Densities of states near the Fermi level for crystals that contain antimony

Calculations with optB86b-vdW in VASP supplied the densities of states near the Fermi level shown here for 6 crystals that contain antimony. Structures used here were relaxed beforehand with r2SCAN. Unlike the other columns, the mean atomic mass comes directly from the formula, not from calculation.

```
crystal,structure,DOS within 0.2 eV of the Fermi level (states/eV per atom),mean atomic mass (u)
Al3InSbN3,Pm,0.19,44.94
AlIn2Sb2N,P3m1,0.20,85.69
Ga3Sb2As,P3m1,0.04,87.94
SrCu2Sb2,P4/nmm,0.33,91.65
In3Sb2N,P3m1,0.25,100.33
Zr2Sb,I4/mmm,0.74,101.40
```

In general, a higher density of states near the Fermi level goes with a higher mean atomic mass in this table. For Al3InSbN3 (density of states near the Fermi level 0.19 states/eV per atom, mean atomic mass 44.94 u) and Ga3Sb2As (density of states near the Fermi level 0.04 states/eV per atom, mean atomic mass 87.94 u), the tendency fails: the higher density of states near the Fermi level belongs to Al3InSbN3, yet its mean atomic mass is lower. At 0.74 states/eV per atom, the density of states near the Fermi level of Zr2Sb is the highest listed. Ga3Sb2As sits at the other end with 0.04 states/eV per atom.